What follows are the calculated electron affinity and band gap of 11 films with (11-20) faces. The method was r2SCAN, and the program was VASP. The atomic positions and cells come from an earlier relaxation with PBE.

```
crystal	crystal structure	film	electron affinity (eV)	band gap (eV)
LiTaO3(11-20)	R3c	5.2 Å	2.4	4.28
MgTe(11-20)	wurtzite	11.5 Å	2.9	3.23
ZnS(11-20)	R3m	5.8 Å	3.3	3.14
Al2CO(11-20)	P-6m2	10.4 Å	2.6	2.77
Si2GeSn(11-20)	P3m1	6.2 Å, H-capped	3.0	2.24
MgSiN2(11-20)	P3m1	4.7 Å	3.5	1.87
Al2PN(11-20)	P3m1	5.2 Å	3.8	1.84
Al2InSb2As(11-20)	P3m1	4.4 Å	3.6	1.77
GaInAs2(11-20)	P3m1	8.4 Å	3.9	1.42
HgCdSe2(11-20)	P3m1	8.8 Å	4.6	1.35
Pb2PF(11-20)	R-3m	8.3 Å	3.5	0.66
```

Of all the crystals here, HgCdSe2(11-20) has the largest electron affinity, at 4.6 eV. LiTaO3(11-20) has the smallest, at 2.4 eV. In most cases, the crystals with the larger electron affinity show the smaller band gap. Compare Al2PN(11-20) with Pb2PF(11-20). The electron affinity is 3.8 eV for Al2PN(11-20) and 3.5 eV for Pb2PF(11-20). The band gap is 1.84 eV for Al2PN(11-20) and 0.66 eV for Pb2PF(11-20). So Al2PN(11-20) has the larger electron affinity but the larger band gap.